Below are calculated values for 13 crystals of space group P6_3/mmc. The table gives the Young's modulus, longitudinal speed of sound and density, computed with SevenNet-l3i5 in SevenNet 0.13.0.

```
crystal    Young's modulus (GPa)  longitudinal speed of sound (km/s)  density (g/cm³)
GdAgPb                     59.91                                 3.0            10.19
GaRu3                      31.94                                 4.9            10.98
CoPtSi                    152.45                                 5.3            12.35
CoIrSi                    194.37                                 5.5            12.49
CoPdSi                    134.60                                 5.7             8.61
MgNi2Si                   143.99                                 6.0             5.28
Zn4AlInO7                 132.89                                 6.2             5.48
Mg2GaInO5                 135.03                                 6.5             4.75
Ti3InN2                   213.70                                 6.8             6.19
GaWN2                     169.36                                 6.9            10.97
Ti3GaN2                   254.60                                 7.8             5.62
Nb2Al3C4                  240.76                                 8.1             5.09
Ti3AlN2                   250.87                                 8.4             4.58
```

At the top of the range in longitudinal speed of sound is Ti3AlN2, with 8.4 km/s. At the bottom is GdAgPb, with 3.0 km/s. Crystals with a higher longitudinal speed of sound mostly have a higher Young's modulus as well. Zn4AlInO7 and CoPtSi break the tendency. With 6.2 km/s, Zn4AlInO7 has a higher longitudinal speed of sound than CoPtSi, which has 5.3 km/s. Yet the Young's modulus of Zn4AlInO7, 132.89 GPa, is lower than that of CoPtSi, 152.45 GPa. The 3 crystals that contain titanium have a mean longitudinal speed of sound of 7.7 km/s. The others have a mean of 5.8 km/s.